Computed density of states at the Fermi level, density of states near the Fermi level and density for crystals that contain molybdenum

We ran PBEsol calculations in GPAW for 10 crystals that contain molybdenum. The table shows the resulting density of states at the Fermi level, density of states near the Fermi level and density.

| crystal | structure | DOS at the Fermi level (states/eV per atom) | DOS within 0.2 eV of the Fermi level (states/eV per atom) | density (g/cm³) |
|---|---|---|---|---|
| TiMo | CsCl type | 1.808 | 1.69 | 7.80 |
| TiMo | R-3m | 1.271 | 1.26 | 7.60 |
| TiMo | Cmmm | 1.162 | 1.15 | 7.75 |
| MoSi2 | fluorite | 0.763 | 0.79 | 5.16 |
| MoSiC2 | P-4m2 | 0.669 | 0.66 | 5.28 |
| MoN | WC type | 0.525 | 0.53 | 9.24 |
| MoP | WC type | 0.386 | 0.39 | 7.44 |
| MoN | P6_3/mmc | 0.369 | 0.38 | 9.33 |
| MoC | WC type | 0.205 | 0.21 | 8.84 |
| MoSi2 | I4/mmm | 0.084 | 0.09 | 6.32 |

In density of states at the Fermi level, MoSi2 (I4/mmm) sits at the bottom with 0.084 states/eV per atom. TiMo (CsCl type) sits at the top with 1.808 states/eV per atom. Sorted by density of states near the Fermi level, the crystals are in exactly the same order as sorted by density of states at the Fermi level. The mean density of states at the Fermi level is 1.414 states/eV per atom for the 3 crystals that contain titanium and 0.429 states/eV per atom for the rest.